This table holds 9 crystals of space group I-42d. Each row gives the elastic constant C44, volume per atom and elastic constant C11, calculated with SevenNet-0 in SevenNet.

```
crystal  C44 (GPa)  volume per atom (Å³)  C11 (GPa)
ZnBeS2          51                  17.1        112
GaBAs2          39                  18.1        114
MgSiP2          33                  21.2        106
CdSiP2          32                  21.7         99
LiGaS2          30                  20.5         54
GaInAs2         25                  26.6         71
LiGaSe2         22                  24.3         45
CdGeAs2         15                  26.4         61
Sn3Sb            2                  29.0         58
```

The table shows a trend. The elastic constant C44 is usually higher in crystals whose elastic constant C11 is higher. An exception is CdGeAs2 against LiGaS2: CdGeAs2 has the higher elastic constant C11 of the two (61 GPa against 54 GPa), yet its elastic constant C44 of 15 GPa is lower than that of LiGaS2 (30 GPa). The elastic constant C11 ranges from 45 GPa for LiGaSe2 to 114 GPa for GaBAs2.